## Computed bulk modulus and minimum optical phonon frequency of selected crystals of three elements

For 13 crystals of three elements, the bulk modulus and minimum optical phonon frequency given here were calculated with EAM, using LAMMPS.

<table>
<tr><th>crystal</th><th>structure</th><th>bulk modulus (GPa)</th><th>min. optical phonon at Γ (cm⁻¹)</th></tr>
<tr><td>FeNi2Pt</td><td>Cmmm</td><td>195</td><td>76.25</td></tr>
<tr><td>CoCu2Ag</td><td>R-3m</td><td>124</td><td>52.28</td></tr>
<tr><td>Fe6Co5Pt</td><td>Pmmm</td><td>204</td><td>95.61</td></tr>
<tr><td>Fe2Ni3Au3</td><td>Pmmm</td><td>136</td><td>75.25</td></tr>
<tr><td>Ta4Co7Cu</td><td>C2/m</td><td>187</td><td>60.68</td></tr>
<tr><td>TiTaW2</td><td>P4/mmm</td><td>219</td><td>100.96</td></tr>
<tr><td>FeNi2Au</td><td>R-3m</td><td>133</td><td>55.70</td></tr>
<tr><td>TaW6Mo</td><td>R-3m</td><td>287</td><td>114.50</td></tr>
<tr><td>CoPd2Pt</td><td>Cm</td><td>245</td><td>96.26</td></tr>
<tr><td>CoCu2Ag</td><td>P3m1</td><td>130</td><td>59.99</td></tr>
<tr><td>Al2CoNi</td><td>Cmcm</td><td>162</td><td>144.42</td></tr>
<tr><td>FeCo2Ni4</td><td>R-3m</td><td>167</td><td>57.16</td></tr>
<tr><td>Co6CuPd</td><td>Pmm2</td><td>168</td><td>76.13</td></tr>
</table>

For most pairs of crystals in the table, the one with the higher minimum optical phonon frequency also has the higher bulk modulus. One departure from this pattern concerns Al2CoNi and FeNi2Pt. The minimum optical phonon frequency of Al2CoNi is higher (144.42 cm⁻¹ against 76.25 cm⁻¹), while its bulk modulus is lower (162 GPa against 195 GPa). The minimum optical phonon frequency ranges from 52.28 cm⁻¹ for CoCu2Ag (R-3m) to 144.42 cm⁻¹ for Al2CoNi. For the subset of 4 crystals that contain copper, the average minimum optical phonon frequency amounts to 62.27 cm⁻¹, whereas the other crystals give an average of 90.68 cm⁻¹.